The table lists the mean nearest-neighbour distance and formation energy of 11 crystals of space group C2/m that contain copper, calculated with MACE-MPA-0 in MACE. The mean atomic mass required no calculation. It was determined from the formula of each crystal.

```
crystal     mean atomic mass (u)  mean nearest-neighbour distance (Å)  formation energy (eV/atom)
NiCu                        61.1                               2.4845                      0.0285
Al4Cu3                      42.7                               2.6081                     -0.1113
CuAu3Sn4                   141.2                               2.7600                     -0.1476
NbCuSe3                     78.7                               2.3966                     -0.3866
ScIn3Cu4O8                  48.2                               1.9379                     -1.5732
AlGa2Cu3O6                  37.8                               1.9024                     -1.7043
Ba2Cu2O3                    64.2                               2.0178                     -1.7695
ScInCu2O4                   43.9                               1.9286                     -1.8669
ScGaCu2O4                   38.2                               1.9072                     -1.9575
ScAlCu2O4                   32.9                               1.8947                     -2.3049
Y2AlCu3O6                   41.0                               1.9276                     -2.3340
```

- At 0.0285 eV/atom, NiCu showed the highest formation energy of the table. Y2AlCu3O6 showed the lowest formation energy, at -2.3340 eV/atom.
- Crystals with a higher formation energy mostly had a larger mean nearest-neighbour distance as well.
- NiCu and CuAu3Sn4 did not follow this tendency. NiCu had the higher formation energy of the two (0.0285 eV/atom against -0.1476 eV/atom), but its mean nearest-neighbour distance of 2.4845 Å was smaller than the 2.7600 Å of CuAu3Sn4.
- Averaged over the 7 crystals that contain oxygen, the formation energy was -1.9300 eV/atom. For the remaining crystals the mean was -0.1542 eV/atom.
- For ScAlCu2O4 -2.3049 eV/atom, ScGaCu2O4 -1.9575 eV/atom, ScInCu2O4 -1.8669 eV/atom, in which one element moved down its group, the formation energy went up at every step.